Fermi velocity and density of states near the Fermi level of elemental crystals

We calculated the Fermi velocity and density of states near the Fermi level for 14 elemental crystals, using MS2 in GPAW 26.7.0, and collected the results in the table that follows. Before any of this, the structures had been relaxed with a different method, PBEsol.

| crystal | structure | mean Fermi velocity (×10⁵ m/s) | DOS within 0.2 eV of the Fermi level (states/eV per atom) |
|---|---|---|---|
| In | Pm-3m | 13.6 | 0.523 |
| Au | fcc | 13.6 | 0.280 |
| Ni | fcc | 3.8 | 1.088 |
| Fe | bcc | 4.8 | 0.805 |
| Ru | fcc | 7.0 | 1.030 |
| Ag | hcp | 12.8 | 0.290 |
| Hf | hcp | 3.8 | 0.749 |
| Cu | P6_3/mmc | 10.2 | 0.311 |
| Sb | Pm-3m | 16.0 | 0.471 |
| Fe | hcp | 3.8 | 1.140 |
| Cu | fcc | 11.0 | 0.297 |
| Ag | P6_3/mmc | 13.7 | 0.269 |
| Ti | bcc | 3.1 | 2.151 |
| Sc | hcp | 2.4 | 1.836 |

Looking across the table, a higher Fermi velocity tends to come with a lower density of states near the Fermi level. An exception is Sb: its Fermi velocity is higher than that of Ag (hcp) (16.0 ×10⁵ m/s against 12.8 ×10⁵ m/s), yet its density of states near the Fermi level is higher (0.471 states/eV per atom against 0.290 states/eV per atom). We see the same kind of exception again with In and Cu (fcc). Here In has the higher Fermi velocity, 13.6 ×10⁵ m/s against 11.0 ×10⁵ m/s for Cu (fcc), so you might expect its density of states near the Fermi level to follow, but the density of states near the Fermi level of In is higher, at 0.523 states/eV per atom compared with 0.297 states/eV per atom. Of all the crystals here, the density of states near the Fermi level is highest for Ti (2.151 states/eV per atom) and lowest for Ag (P6_3/mmc) (0.269 states/eV per atom).